Calculated values, PBEsol in the unnamed code: elastic constant C12 and volume per atom for 17 crystals that contain aluminium, one row per crystal.

```
crystal      structure  C12 (GPa)  volume per atom (Å³)
Al2GaIn2Sb5        R3m      32.48                 31.17
Al2GaB3As6        P3m1      47.85                 17.95
Al3NiRhRu         P4mm     135.19                 12.71
Y2ScAlN4           R3m     130.67                 12.01
AlCu2Ru          F-43m     174.94                 12.45
TaAl5Rh4        P4/mmm     116.89                 13.76
AlGa3InN5          R3m     108.95                 11.98
TiTaVAl5        P4/mmm     134.14                 15.33
AlNiCu2         P4/mmm     162.31                 11.54
TiAlN2          P4/mmm     113.18                  8.92
Al3Cu2Ag        P4/mmm     115.41                 14.09
Al4GaB7N12        P3m1     169.11                  7.81
Hf2Al3Pd          R-3m      71.50                 16.68
Nb3AlRu2        P4/mmm     102.16                 15.95
Ta2Al3Ni      P6_3/mmc      81.15                 14.45
AlAgHg2S4        I-42m      59.76                 22.92
TiAlPt2         P4/mmm     140.96                 14.56
```

I get the smallest volume per atom for Al4GaB7N12 (7.81 Å³) and the largest volume per atom for Al2GaIn2Sb5 (31.17 Å³). The elastic constant C12 and the volume per atom tend to move in opposite directions in this table, although a few rows break the pattern.

One exception is TiAlPt2: its elastic constant C12 is higher than that of AlGa3InN5 (140.96 GPa against 108.95 GPa), yet its volume per atom is larger (14.56 Å³ against 11.98 Å³). I split the table: the 4 crystals that contain nitrogen average 10.18 Å³ in volume per atom, the remaining ones 16.43 Å³.